Listed below are the surface energy, band gap and ionisation energy of 9 films that contain tin. All values were obtained from PBEsol calculations in SIESTA 5.4.2.

| crystal | crystal structure | film | surface energy (J/m²) | band gap (eV) | ionisation energy (eV) |
|---|---|---|---|---|---|
| SnPbSeS(11-20) | R3m | 6.3 Å | 0.5 | 0.34 | 4.3 |
| ZnSnTeC(11-20) | R3m | 7.6 Å | 0.7 | 0.48 | 4.7 |
| SnPb2Te2Se(10-10) | P-3m1 | 7.7 Å | 0.5 | 0.56 | 4.7 |
| Sn3PbO8(010) | Cmmm | 6.8 Å | 0.8 | 0.61 | 7.6 |
| Cs2SnI4Br2(110) | Imm2 | 6.6 Å | 0.1 | 0.73 | 5.5 |
| Ca2ZrSnS6(010) | P2_1/c | 10.5 Å | 0.6 | 0.85 | 6.0 |
| HfSnO4(010) | Cmmm | 10.2 Å | 1.4 | 1.19 | 6.9 |
| Cs2SnBrCl5(100) | I4mm | 11.1 Å | 0.1 | 2.32 | 6.7 |
| Rb2SnCl6(111) | Fm-3m | 5.8 Å | 0.1 | 2.56 | 6.8 |

A larger band gap is mostly accompanied by a higher ionisation energy in this table. An exception is Cs2SnBrCl5(100): its band gap is larger than that of Sn3PbO8(010) (2.32 eV against 0.61 eV), yet its ionisation energy is lower (6.7 eV against 7.6 eV). The highest ionisation energy in the table is found for Sn3PbO8(010), with 7.6 eV. The lowest ionisation energy is that of SnPbSeS(11-20), with 4.3 eV.